**The gap between filled and empty levels and outward shift of the neighbours of point defects in crystals that contain germanium**

This table covers 11 point defects in crystals that contain germanium. Its columns show the gap between filled and empty levels and outward shift of the neighbours. Each value is the result of a calculation with PBEsol, done in GPAW.

```
crystal   crystal structure                                                                 defect  gap between filled and empty levels (eV)  mean outward shift of neighbours (Å)
Si6Ge7Sn                 R3                      Sn-on-Si antisite (site 1 of 2), cell of 28 atoms                                     0.474                                   0.2
Si5Ge3                   Cm                      Ge-on-Si antisite (site 1 of 5), cell of 32 atoms                                     0.444                                   0.0
SiGe                     Cm                      Ge-on-Si antisite (site 1 of 5), cell of 30 atoms                                     0.431                                   0.0
SiGe4                  C2/m                      Si-on-Ge antisite (site 3 of 4), cell of 30 atoms                                     0.342                                   0.0
Si3Ge3N8                 C2                              N vacancy (site 3 of 4), cell of 27 atoms                                     0.134                                  -0.1
SiGe3                  P3m1                      Ge-on-Si antisite (site 2 of 2), cell of 32 atoms                                     0.116                                   0.0
SiGe5Sn2               P3m1                                    Ge-on-Si antisite, cell of 32 atoms                                     0.000                                   0.0
Si7Ge3                  R3m                             Si vacancy (site 7 of 7), cell of 29 atoms                                     0.000                                  -0.4
Si3Ge                  Cmcm  Ge vacancy, +2.4% biaxial strain in the (010) plane, cell of 31 atoms                                     0.000                                  -0.2
Si7Ge                  Amm2                             Si vacancy (site 1 of 5), cell of 31 atoms                                     0.000                                  -0.6
Si9Ge2C                P3m1                      Si-on-Ge antisite (site 2 of 2), cell of 48 atoms                                     0.000                                   0.0
```

As a rule, the outward shift of the neighbours goes up with the gap between filled and empty levels. It is a tendency, not a law. The N vacancy in Si3Ge3N8 and the Ge-on-Si antisite in SiGe5Sn2 go against the trend. The gap between filled and empty levels is 0.134 eV for the N vacancy in Si3Ge3N8 and 0.000 eV for the Ge-on-Si antisite in SiGe5Sn2. But the outward shift of the neighbours is -0.1 Å for the N vacancy in Si3Ge3N8 and 0.0 Å for the Ge-on-Si antisite in SiGe5Sn2, so it is smaller for the N vacancy in Si3Ge3N8.